We calculated the density and volume per atom of 11 crystals that contain palladium with PBE in VASP. The table collects the results. Mean atomic masses are obtained from the formulas alone and are not results of the calculations.

| crystal | density (g/cm³) | volume per atom (Å³) | mean atomic mass (u) |
|---|---|---|---|
| Au2Pd (cubic Laves) | 14.98 | 18.5 | 166.79 |
| Pd3Sn (Cu3Au type) | 11.05 | 16.4 | 109.49 |
| CuPd (CsCl type) | 10.34 | 13.7 | 84.98 |
| Pd4B (P-6m2) | 10.17 | 14.3 | 87.30 |
| PdGe (P4/mmm) | 9.22 | 16.1 | 89.53 |
| PdW2Si5 (C2/m) | 9.05 | 14.1 | 76.82 |
| PdTe2 (CdI2 type) | 7.93 | 25.2 | 120.54 |
| AgPdS2 (P4/mmm) | 6.76 | 17.1 | 69.60 |
| MgPd3B3 (Pm-3m) | 6.21 | 14.4 | 53.71 |
| Ga2PdS2 (R-3m) | 4.69 | 21.9 | 62.00 |
| Ga2PdS2 (P4/mmm) | 4.32 | 23.9 | 62.00 |

A higher mean atomic mass mostly goes with a higher density. Compared with CuPd, PdTe2 has the higher mean atomic mass (120.54 u against 84.98 u), yet its density is lower, at 7.93 g/cm³ against 10.34 g/cm³. Since density is mean atomic mass over volume per atom, the larger volume per atom of PdTe2 (25.2 Å³, compared with 13.7 Å³ for CuPd) outweighs its heavier atoms and makes it less dense. For the 3 crystals that contain sulfur, the mean density is 5.26 g/cm³, compared with 9.87 g/cm³ for the rest.